# Maximum atomic spin moment, transverse speed of sound, mean nearest-neighbour distance and Young's modulus of crystals that contain gadolinium

Here we look at 7 crystals that contain gadolinium. Their maximum atomic spin moment, transverse speed of sound, mean nearest-neighbour distance and Young's modulus were calculated with PBEsol in VASP and are given in the table.

| crystal | structure | max. spin moment of an atom (μB) | transverse speed of sound (km/s) | mean nearest-neighbour distance (Å) | Young's modulus (GPa) |
|---|---|---|---|---|---|
| GdBi | rock salt | 6.779 | 1.789 | 3.147 | 78.97 |
| GdSb | rock salt | 6.789 | 2.114 | 3.086 | 88.72 |
| GdNiBi | half-Heusler | 6.806 | 2.213 | 2.783 | 130.52 |
| GdNiSb | half-Heusler | 6.807 | 2.541 | 2.732 | 144.48 |
| GdCu | CsCl type | 6.825 | 1.903 | 2.984 | 84.87 |
| GdAg | CsCl type | 6.834 | 1.660 | 3.127 | 68.78 |
| GdZn | CsCl type | 6.940 | 1.836 | 3.063 | 73.34 |

GdNiSb has the highest Young's modulus here, 144.48 GPa, while GdAg has the lowest Young's modulus, 68.78 GPa. The transverse speed of sound and the Young's modulus mostly rise together here. The tendency does not hold everywhere. Compare GdZn and GdBi: the transverse speed of sound is 1.836 km/s for GdZn and 1.789 km/s for GdBi, while the Young's modulus is 73.34 GPa for GdZn and 78.97 GPa for GdBi, so the Young's modulus of GdZn is lower.